**Calculated effective electron mass, elastic constant C11 and Young's modulus for crystals of space group F-43m**

Calculated with r2SCAN in the unnamed code, the effective electron mass, elastic constant C11 and Young's modulus of 9 crystals of space group F-43m are collected in the table below.

```
crystal	electron mass (mₑ)	C11 (GPa)	Young's modulus (GPa)
LiInCo4Se8	0.334	110.9	95
LiAlCo4Se8	0.338	121.9	106
Mg4SiSnO8	0.362	255.4	222
Mg4SiGeO8	0.379	317.2	290
HfMnIrGe	0.379	355.6	240
Mg4HfSiO8	0.396	245.6	197
SiGeO4	0.505	171.0	119
TiMnIrGe	0.547	395.4	304
TiMnRhGe	3.030	377.3	298
```

Where the effective electron mass is larger, the elastic constant C11 is usually higher too. The tendency fails for SiGeO4 and Mg4SiGeO8. Although SiGeO4 has the larger effective electron mass, 0.505 mₑ against 0.379 mₑ, its elastic constant C11 of 171.0 GPa is lower than the 317.2 GPa of Mg4SiGeO8.